For 17 crystals that contain antimony, we calculated the volume per atom and maximum atomic spin moment with PBE+U, running VASP 6.6.1. Here is what came out.

```
crystal              volume per atom (Å³)  max. spin moment of an atom (μB)
Eu3Sb2As2 (Fdd2)                     31.2                               6.7
Gd3CrSb5 (P6_3/mcm)                  25.9                               6.9
Eu2Mn2Zn3Sb (Cmcm)                   22.3                               6.8
Gd3Fe2Pt5Sb4 (C2/m)                  20.3                               6.9
RbNiSbO4 (R-3)                       17.7                               1.8
Ba3MnSb2O9 (C2/c)                    15.2                               4.6
NaNi2SbO4 (P4/nmm)                   15.2                               1.8
V2In2Sb2O9 (Pbam)                    14.9                               1.9
Ba2NiSbO6 (Fm-3m)                    14.1                               1.8
FeSbO2F2 (C2/c)                      13.9                               4.4
MnCoSb2O6 (C2/c)                     13.6                               3.3
CsNi4SbO7 (Cc)                       13.2                               1.8
ZnCoSbO4 (P4_322)                    12.6                               2.7
V2BiSbO8 (Imm2)                      12.4                               1.2
LiFeSbO4 (Imma)                      12.2                               3.8
LiNiSbO4 (Imma)                      11.5                               1.8
Ni6SbAsO12 (F-43m)                   10.8                               1.7
```

- Where the volume per atom is larger, the maximum atomic spin moment is usually larger too.
- A case that breaks the pattern is RbNiSbO4 next to LiFeSbO4. Its volume per atom is larger, 17.7 Å³ compared with 12.2 Å³, and still its maximum atomic spin moment is smaller, 1.8 μB compared with 3.8 μB.
- MnCoSb2O6 and NaNi2SbO4 break the tendency too, since NaNi2SbO4 reaches the larger volume per atom (15.2 Å³ against 13.6 Å³) but ends up with the smaller maximum atomic spin moment (1.8 μB against 3.3 μB).
- Averaged over the 13 crystals that contain oxygen, the maximum atomic spin moment is 2.5 μB. The other crystals average 6.8 μB.